### Results for point defects in crystals that contain sulfur: maximum gap near the Fermi level, change in volume per atom and distance to the site's neighbours

We calculated the maximum gap near the Fermi level, change in volume per atom and distance to the site's neighbours of 7 point defects in crystals that contain sulfur with optPBE-vdW. The runs were done in VASP. The table below collects the results.

```
crystal,crystal structure,defect,max. gap near the Fermi level (eV),change in volume (%),mean distance to neighbours (Å)
MgCu2SiS4,Pmn2_1,"B-doped, cell of 32 atoms",1.9,-2.348,1.963
Hf2PtS6,P-3m1,"P-doped, cell of 36 atoms",0.5,-1.522,2.566
CuIrGeS4,Imma,"Si-doped, cell of 28 atoms",0.7,-1.246,2.365
GeS2,P4_2/nmc,"Se-doped, cell of 24 atoms",0.6,1.104,2.399
CuBS2,I-42d,"Cd-doped, cell of 40 atoms",1.7,1.879,2.501
Mo4Se7S,R3m,"I-doped, cell of 24 atoms",0.7,2.287,2.847
In2S3,R-3c,25% Y,1.0,2.986,2.744
```

In2S3 with 25% Y has the largest change in volume per atom in the table, at 2.986 %. B-doped MgCu2SiS4 has the smallest, at -2.348 %. In most cases, the crystals with a larger distance to the site's neighbours also have a larger change in volume per atom. The trend does not hold for P-doped Hf2PtS6 and Se-doped GeS2. P-doped Hf2PtS6 has a distance to the site's neighbours of 2.566 Å, which is larger than the 2.399 Å of Se-doped GeS2. Its change in volume per atom of -1.522 % is still smaller than the 1.104 % of Se-doped GeS2. Si-doped CuIrGeS4 and Se-doped GeS2 nearly match in distance to the site's neighbours (2.365 Å against 2.399 Å). In change in volume per atom they differ clearly (-1.246 % against 1.104 %).